The Poisson's ratio, longitudinal speed of sound and density in this table belong to 7 crystals that contain copper and result from calculations with vdW-DF-C09 in SIESTA 5.4.2.

| crystal | Poisson's ratio | longitudinal speed of sound (km/s) | density (g/cm³) |
|---|---|---|---|
| ZnCuO2 (P4/mmm) | 0.3414 | 6.60 | 7.10 |
| Zn3CuO4 (Pm-3m) | 0.3314 | 6.55 | 7.08 |
| ZnCu3O4 (Pm-3m) | 0.3641 | 6.28 | 7.14 |
| CuO (rock salt) | 0.3797 | 6.17 | 7.20 |
| TaCuO3 (R-3c) | 0.3627 | 6.12 | 8.82 |
| In4CuAg (I422) | 0.3379 | 3.51 | 8.40 |
| LaCu (CsCl type) | 0.3913 | 3.14 | 7.51 |

The density is highest for TaCuO3, at 8.82 g/cm³, and lowest for Zn3CuO4, at 7.08 g/cm³. In general, a higher longitudinal speed of sound goes with a lower density in this table. Compare TaCuO3 and LaCu: the longitudinal speed of sound is 6.12 km/s for TaCuO3 and 3.14 km/s for LaCu, while the density is 8.82 g/cm³ and 7.51 g/cm³. So TaCuO3 has the higher longitudinal speed of sound but a higher density. The longitudinal speed of sound is 6.17 km/s for CuO and 6.12 km/s for TaCuO3, almost equal. The density, however, is 7.20 g/cm³ for CuO and 8.82 g/cm³ for TaCuO3.